Here are the bulk modulus and shear modulus I calculated for 21 crystals of space group Pm that contain phosphorus, using PET-OMat-S as implemented in UPET. The mean atomic mass is listed only for reference, since it follows from the formula rather than from the calculations.

```
crystal,bulk modulus (GPa),mean atomic mass (u),shear modulus (GPa)
Li6VPO8,66.1,16,40
Al4B4P3N5,160.2,20,98
Al3BP2N2,134.3,23,76
Sc3B5AsP7,57.4,30,40
Al4AsP3,78.8,34,45
Al2Ga4As3P3,68.8,54,43
Al6Sb2As3P,61.5,55,35
AlGa2InAsP3,67.9,56,39
Ga8As3P5,67.6,59,44
Al4Ga2Sb3P3,58.2,59,33
ScCo3Rh3P4,198.5,59,55
AlGa2TlP4,68.5,62,40
AlInAsP,63.4,62,35
AlSb5P6,29.0,68,19
Zr4As5P3,114.5,69,71
AlIn3As2P2,57.5,73,31
AlGa5Sb3As2P,52.7,77,34
AlGaIn8As8P2,52.5,84,29
Ga3In3SbAs4P,52.0,84,29
In6SbAsP4,50.5,84,27
In4SbAs2P,45.6,95,24
```

The shear modulus and the bulk modulus broadly go together here, so that a higher shear modulus usually comes with a higher bulk modulus. An example that does not follow the pattern is Sc3B5AsP7, whose shear modulus of 40 GPa exceeds the 35 GPa of AlInAsP, while the bulk modulus of Sc3B5AsP7 (57.4 GPa) is lower than that of AlInAsP (63.4 GPa). Of all the crystals in the table, ScCo3Rh3P4 has the highest bulk modulus, at 198.5 GPa, while AlSb5P6 has the lowest, at 29.0 GPa.